## Films with (010) faces, surface energy and mean nearest-neighbour distance

This table holds calculated surface energy and mean nearest-neighbour distance for 17 films with (010) faces. The method was PET-MAD-S 1.6+D3(BJ), and the program was UPET.

\begin{tabular}{lrrrr}
\hline
crystal & crystal structure & film & surface energy (J/m²) & mean nearest-neighbour distance (Å) \\
\hline
ZnGeN2(010) & Pna2\_1 & 13.0 Å & 2.1 & 1.865 \\
Al2GaInN4(010) & Cm & 6.5 Å & 2.1 & 1.866 \\
LaNbO4(010) & C2/c & 11.4 Å & 1.2 & 1.949 \\
Al2GaBSb2As2(010) & Cm & 10.0 Å & 0.8 & 2.313 \\
Lu2YN3(010) & Immm & 7.2 Å & 1.6 & 2.329 \\
Al2GaAs2P(010) & Cm & 6.0 Å & 1.0 & 2.372 \\
ZnCdSeS(010) & Pmc2\_1 & 7.0 Å & 0.5 & 2.393 \\
ZnSnAsP(010) & Cc & 8.1 Å & 0.9 & 2.409 \\
Al5SbAs3P(010) & Imm2 & 8.2 Å & 0.9 & 2.428 \\
Cd4SeS3(010) & Cm & 4.2 Å & 0.5 & 2.475 \\
Cd5HgS6(010) & Cm & 18.9 Å & 0.6 & 2.503 \\
In3AsP2(010) & Imm2 & 12.8 Å & 0.9 & 2.543 \\
BaGa2As2(010) & P2\_1/c & 10.1 Å & 1.0 & 2.567 \\
LaAs2(010) & P2\_1/c & 13.7 Å & 1.0 & 2.655 \\
ZnCd2Te3(010) & Imm2 & 20.2 Å & 0.4 & 2.689 \\
RbInBr4(010) & P2\_1/c & 3.6 Å & 0.2 & 2.719 \\
Sb2Te2Se(010) & Cm & 6.3 Å & 0.5 & 2.732 \\
\hline
\end{tabular}

Mean nearest-neighbour distance and surface energy tend to move in opposite directions in this table. An exception is LaAs2(010). Its mean nearest-neighbour distance, 2.655 Å, is larger than that of ZnCdSeS(010), 2.393 Å, but its surface energy, 1.0 J/m², is higher than the 0.5 J/m² of ZnCdSeS(010). The tendency likewise fails for BaGa2As2(010) against Al2GaBSb2As2(010): a larger mean nearest-neighbour distance (2.567 Å against 2.313 Å) goes with a higher surface energy (1.0 J/m² against 0.8 J/m²). With mean nearest-neighbour distance 2.313 Å for Al2GaBSb2As2(010) and 2.329 Å for Lu2YN3(010), the two are close, yet their surface energies differ clearly: 0.8 J/m² against 1.6 J/m².